## Results for crystals of space group P-4m2 that contain oxygen: band gaps

This table contains band gaps of 8 crystals of space group P-4m2 that contain oxygen. The values come from LDA (VWN) calculations run in FLEUR. The geometries were taken from a previous relaxation with PBE. Unlike the other columns, the mean atomic mass does not come from the calculations but from the formula.

| crystal | band gap (eV) | mean atomic mass (u) |
|---|---|---|
| Zr2HfNbO8 | 0.0 | 48 |
| ZrHfO4 | 4.2 | 56 |
| Zr2HfMoO8 | 0.0 | 49 |
| YTaO4 | 2.3 | 56 |
| LuTaO4 | 2.0 | 70 |
| LaTaO4 | 2.0 | 64 |
| ScTaO4 | 2.5 | 48 |
| YVSe2O2 | 0.0 | 55 |

Within this set, band gap does not follow mean atomic mass in any clear way.

Calculations of this type leave open whether these crystals can all be made. Some of them have so far existed only on paper.